Minimum direct gap and formation energy across crystals that contain platinum

For 8 crystals that contain platinum, the minimum direct gap and formation energy were calculated with PBE, using GPAW. The results are collected in the table that follows. The mean atomic mass in the table is not a result of the calculations. It follows directly from the chemical formula. These calculations do not reveal whether each crystal can be made in practice. Some of the structures considered here are purely hypothetical.

| crystal | structure | minimum direct gap (eV) | formation energy (eV/atom) | mean atomic mass (u) |
|---|---|---|---|---|
| Sr3MgPtO6 | R-3c | 2.60 | −2.231 | 52.57 |
| Sr2PtWO6 | I4/m | 0.93 | −2.121 | 65.02 |
| PtF4 | Fdd2 | 1.29 | −1.248 | 54.21 |
| Hf2Pt2SeS7 | Cm | 0.82 | −0.878 | 87.54 |
| Ti2NiPtSn2 | R3m | 0.98 | −0.666 | 97.82 |
| Pt2Sn2SeS7 | Cm | 1.08 | −0.394 | 77.58 |
| PtTeS | F-43m | 0.79 | −0.358 | 118.25 |
| ZnPtSe2 | C2/m | 0.96 | −0.302 | 104.60 |

The minimum direct gap ranges from 0.79 eV for PtTeS to 2.60 eV for Sr3MgPtO6. A higher mean atomic mass usually goes along with a smaller minimum direct gap, although the pattern is not strict. One departure from the rule concerns Ti2NiPtSn2 and Sr2PtWO6. Although Ti2NiPtSn2 has the higher mean atomic mass (97.82 u, compared with 65.02 u), its minimum direct gap of 0.98 eV is larger than the 0.93 eV of Sr2PtWO6.